The densities of states near the Fermi level of 16 crystals that contain oxygen were computed in VASP at the vdW-DF-cx level and are listed here. Before these calculations, all structures had been relaxed with PBEsol. The mean atomic mass comes from the chemical formula, not from the calculations.

| crystal | structure | mean atomic mass (u) | DOS within 0.2 eV of the Fermi level (states/eV per atom) |
|---|---|---|---|
| BaCaRuO4 | I4mm | 48.9 | 0.518 |
| CaRuPbO4 | I4mm | 58.9 | 0.466 |
| RbBiO3 | cubic perovskite | 68.5 | 0.416 |
| Ti3SiO4 | Imm2 | 29.5 | 0.372 |
| SrCaRuO4 | I4mm | 41.8 | 0.465 |
| SrRu2PbO6 | Fm-3m | 59.3 | 0.530 |
| Ti2O3 | R-3c | 28.7 | 0.550 |
| Ti3GeO4 | Imm2 | 35.0 | 0.448 |
| TiWO5 | Amm2 | 44.5 | 0.083 |
| Ti3SnO4 | Imm2 | 40.8 | 0.457 |
| VRuO4 | Cmmm | 36.0 | 0.576 |
| CuO | P4_2/mmc | 39.8 | 0.559 |
| IrO2 | rutile | 74.7 | 0.472 |
| SrCaRu2O6 | Fm-3m | 42.6 | 0.529 |
| CaNb2PbO6 | P4/mmm | 52.9 | 0.326 |
| VO2 | rutile | 27.6 | 0.506 |

Of all entries, VRuO4 reaches the highest density of states near the Fermi level (0.576 states/eV per atom) and TiWO5 the lowest (0.083 states/eV per atom). The density of states near the Fermi level and the mean atomic mass vary here without an evident connection. The density of states near the Fermi level increases step by step along Ti3SiO4 0.372 states/eV per atom, Ti3GeO4 0.448 states/eV per atom, Ti3SnO4 0.457 states/eV per atom, where only one element changes down a group.

Such calculations leave open whether all of these crystals can be made. A few exist only on paper.